Values of outward shift of the neighbours, defect formation energy and maximum shift of a host atom for zinc vacancies in crystals that contain oxygen

The outward shift of the neighbours, defect formation energy and maximum shift of a host atom shown here for 17 zinc vacancies in crystals that contain oxygen come from PBE calculations run in the unnamed plane-wave code.

```
crystal     crystal structure                                      defect  mean outward shift of neighbours (Å)  defect formation energy (eV)  max. shift of a host atom (Å)
ZnAlInO4                  R3m                Zn vacancy, cell of 48 atoms                                 0.137                          5.85                           0.16
MgZnO2                   P3m1                Zn vacancy, cell of 35 atoms                                 0.255                          5.53                           0.37
Zn2SnO4                spinel                Zn vacancy, cell of 27 atoms                                 0.164                          5.47                           0.25
MgZn3Cd2O6                 C2  Zn vacancy (site 1 of 2), cell of 35 atoms                                 0.367                          5.44                           0.41
MgZn3O4                  P3m1  Zn vacancy (site 1 of 3), cell of 31 atoms                                 0.183                          5.42                           0.22
MgZn5O6                    Cm  Zn vacancy (site 2 of 5), cell of 35 atoms                                 0.259                          5.38                           0.42
Mg2Zn3O5                  R3m  Zn vacancy (site 2 of 3), cell of 29 atoms                                 0.243                          5.35                           0.26
MgZn4CdO6                  Cm  Zn vacancy (site 1 of 4), cell of 35 atoms                                 0.328                          5.21                           0.40
Zn5Cd2O7                  R3m  Zn vacancy (site 3 of 5), cell of 41 atoms                                 0.291                          5.20                           0.32
HfZn2SnO6                  R3  Zn vacancy (site 2 of 2), cell of 39 atoms                                 0.213                          5.13                           0.25
Mg2ZnCdO4                  Cm  Zn vacancy (site 1 of 2), cell of 31 atoms                                 0.128                          4.36                           0.23
Mg4Zn3O7                 C2/m  Zn vacancy (site 2 of 2), cell of 55 atoms                                 0.141                          3.91                           0.17
MgZn2O3                  P2/m  Zn vacancy (site 3 of 3), cell of 47 atoms                                 0.136                          3.90                           0.14
Zn6CdO7                  C2/m  Zn vacancy (site 2 of 3), cell of 41 atoms                                 0.180                          3.73                           0.24
ZnCr2O4              I4_1/amd                Zn vacancy, cell of 27 atoms                                 0.097                          2.63                           0.10
ZnO               zinc blende                Zn vacancy, cell of 31 atoms                                 0.207                          2.42                           0.21
MnZnO2                     P1  Zn vacancy (site 2 of 2), cell of 31 atoms                                 0.347                          1.91                           0.40
```

The maximum shift of a host atom and the outward shift of the neighbours mostly move together, so a larger maximum shift of a host atom usually means a larger outward shift of the neighbours. The Zn vacancy in Zn2SnO4 and the Zn vacancy in ZnO go against the trend. With 0.25 Å against 0.21 Å, the Zn vacancy in Zn2SnO4 has the larger maximum shift of a host atom, yet its outward shift of the neighbours of 0.164 Å is smaller than the 0.207 Å of the Zn vacancy in ZnO. A further case is the Zn vacancy in Mg2ZnCdO4 compared with the Zn vacancy in Mg4Zn3O7. With 0.23 Å against 0.17 Å, the maximum shift of a host atom of the Zn vacancy in Mg2ZnCdO4 is larger, yet its outward shift of the neighbours is smaller: 0.128 Å for the Zn vacancy in Mg2ZnCdO4 and 0.141 Å for the Zn vacancy in Mg4Zn3O7. The Zn vacancy in MgZn5O6 comes out on top for maximum shift of a host atom with 0.42 Å, while the Zn vacancy in ZnCr2O4 sits at the bottom with 0.10 Å. These are neutral defects, with energies given for exchange of atoms with the pure elements.